# Films that contain copper, computed mean nearest-neighbour distance and surface energy

This table holds calculated mean nearest-neighbour distance and surface energy for 14 films that contain copper. The calculations used PBEsol as implemented in Quantum ESPRESSO.

```
crystal            crystal structure    film  mean nearest-neighbour distance (Å)  surface energy (J/m²)
NiCu(110)                       C2/m   9.5 Å                               2.3979                    2.5
In2CuAuO4(010)                  C2/m   6.6 Å                               1.9716                    0.9
Al4Cu5Ir(010)                   C2/m   6.0 Å                               2.4466                    1.6
In2NiCu2Au(11-20)               P3m1   6.6 Å                               2.6258                    1.1
CoCu2(311)                  fluorite   6.6 Å                               2.3658                   -0.3
In2CuAu(10-10)                 P-3m1   3.6 Å                               2.6052                    0.8
Al3Cu(010)                      C2/m   7.0 Å                               2.6068                    1.2
Al3Cu2(0001)                   P-3m1   5.0 Å                               2.4861                    1.3
InCuF4(100)                     C2/m  13.7 Å                               2.0224                    0.7
Al2Cu(100)                    I4/mcm  12.0 Å                               2.4901                    1.6
AlInCu2O4(010)                  C2/m   4.6 Å                               1.8431                    1.1
Cu3Pt(010)                      C2/m   4.1 Å                               2.4979                    2.1
Al2Cu3(001)                     C2/m   8.5 Å                               2.4619                    1.7
CoCuSn2(10-10)                 P-3m1   3.4 Å                               2.4963                    1.2
```

The highest surface energy belongs to NiCu(110), at 2.5 J/m². The lowest surface energy belongs to CoCu2(311), at -0.3 J/m². No clear relation between the surface energy and the mean nearest-neighbour distance is seen in this table.